## Crystals that contain tantalum: volume per atom, minimum optical phonon frequency and c-axis product of resistivity and mean free path

Using Quantum ESPRESSO 7.5 with PBEsol, we obtained the volume per atom, minimum optical phonon frequency and c-axis product of resistivity and mean free path of 13 crystals that contain tantalum, listed in the table below.

```
crystal            volume per atom (Å³)  min. optical phonon at Γ (cm⁻¹)  c-axis product of resistivity and mean free path (×10⁻¹⁶ Ω m²)
TaAs2 (I4/mmm)                   16.359                            165.2                                                             7.6
TaNbSi (P3m1)                    17.198                            137.6                                                            15.7
TaSiC2 (R-3m)                     9.678                            161.2                                                             8.8
TaRuCN (P3m1)                    10.474                            120.3                                                            15.4
Ta2NbCN2 (P-6m2)                 10.824                            123.2                                                            37.0
TaAl (P4/mmm)                    16.339                            218.5                                                             9.5
Ta2WCN2 (P-6m2)                  10.617                            121.2                                                           241.8
TaB2 (I4_1/amd)                   9.017                            148.7                                                             6.6
TiTaW2 (P4/mmm)                  16.031                            116.4                                                             4.5
TaWC (P3m1)                      12.913                            146.0                                                             9.9
TaRe2 (CdI2 type)                15.474                            128.4                                                             6.8
TiTaC (P3m1)                     13.125                            169.5                                                             7.9
TaMo2 (CdI2 type)                16.004                            166.5                                                             6.9
```

We find no clear link between the c-axis product of resistivity and mean free path and the minimum optical phonon frequency for this set of crystals. Ta2WCN2 reaches the largest c-axis product of resistivity and mean free path in the table (241.8 ×10⁻¹⁶ Ω m²), while TiTaW2 has the smallest (4.5 ×10⁻¹⁶ Ω m²).